For 6 crystals that contain arsenic, the table gives the band gaps as obtained from TPSS calculations carried out with VASP. The geometries entering these calculations come from an earlier relaxation with LDA. The column with the mean atomic mass is taken from the formula of each crystal rather than computed.

```
crystal	mean atomic mass (u)	band gap (eV)
Cd2AsBr (R3m)	95	0.000
GaIn2AsN2 (P3m1)	67	0.000
B6AsP2N3 (P31m)	20	0.283
PdAs2 (C2/c)	85	0.378
Al2Ga2InAs5 (Imm2)	68	1.030
AlIn2As2P (Cm)	73	1.042
```

If we separate the 3 crystals that contain indium from the others, their mean band gap is 0.691 eV against 0.220 eV. For these crystals, the band gap and the mean atomic mass appear to be unrelated.